### Table of mean nearest-neighbour distance and effective electron mass for crystals that contain silver

The mean nearest-neighbour distance and effective electron mass of 12 crystals that contain silver are given below. These values come from calculations with r2SCAN in VASP.

| crystal | structure | mean nearest-neighbour distance (Å) | electron mass (mₑ) |
|---|---|---|---|
| CuAgC4N6 | Amm2 | 1.314 | 0.411 |
| VAg3O4 | C2/c | 1.915 | 1.397 |
| ZnAgSbO4 | I-4 | 1.969 | 0.287 |
| Li3AgF4 | Pm-3m | 2.246 | 0.592 |
| RbAgO | I4/mmm | 2.310 | 0.565 |
| Ag2S | Pn-3m | 2.332 | 0.361 |
| Cu3AgSb4S8 | Pm | 2.354 | 0.382 |
| Ag5PS4 | Cmc2_1 | 2.358 | 0.364 |
| Ga4InAg3S8 | P4/m | 2.418 | 0.538 |
| Al2Ag2TeSe3 | C2 | 2.492 | 0.158 |
| In2Ag2Te3S | C2 | 2.632 | 0.075 |
| KAgI2 | P-3m1 | 3.205 | 0.269 |

Next we compare the mean nearest-neighbour distance with the effective electron mass. Crystals with a larger mean nearest-neighbour distance mostly have a smaller effective electron mass. An exception to the trend: Ga4InAg3S8 has a larger mean nearest-neighbour distance than ZnAgSbO4 (2.418 Å against 1.969 Å), but a larger effective electron mass (0.538 mₑ against 0.287 mₑ).

Some crystals here contain oxygen, namely 3 of them. Their effective electron mass averages 0.750 mₑ. The rest average 0.350 mₑ. For VAg3O4 the effective electron mass is 1.397 mₑ, the largest value in the table. For In2Ag2Te3S it is 0.075 mₑ, the smallest value.